## Results for crystals that contain antimony: minimum optical phonon frequency and density of states near the Fermi level

For 10 crystals that contain antimony, minimum optical phonon frequency and density of states near the Fermi level were calculated with LDA in GPAW. The table sums up what came out.

<table>
<tr><th>crystal</th><th>structure</th><th>min. optical phonon at Γ (cm⁻¹)</th><th>DOS within 0.2 eV of the Fermi level (states/eV per atom)</th></tr>
<tr><td>GaInSb2</td><td>P3m1</td><td>32.3</td><td>0.027</td></tr>
<tr><td>GaInSbAs</td><td>P3m1</td><td>38.4</td><td>0.117</td></tr>
<tr><td>CaHg2Sb2</td><td>P-3m1</td><td>28.1</td><td>0.134</td></tr>
<tr><td>MgCuSb</td><td>half-Heusler</td><td>171.8</td><td>0.139</td></tr>
<tr><td>MgAuSb</td><td>half-Heusler</td><td>128.9</td><td>0.176</td></tr>
<tr><td>SrAlAg2Sb</td><td>I4mm</td><td>54.2</td><td>0.284</td></tr>
<tr><td>HgPd2Sb</td><td>Heusler</td><td>100.0</td><td>0.340</td></tr>
<tr><td>KPbSb</td><td>P4/nmm</td><td>38.6</td><td>0.368</td></tr>
<tr><td>GaBSbAs</td><td>P3m1</td><td>35.1</td><td>0.397</td></tr>
<tr><td>Cu3SbTe4</td><td>P-43m</td><td>47.3</td><td>0.510</td></tr>
</table>

For density of states near the Fermi level, the range runs from 0.027 states/eV per atom for GaInSb2 up to 0.510 states/eV per atom for Cu3SbTe4. Knowing the density of states near the Fermi level of a crystal here tells you little about its minimum optical phonon frequency.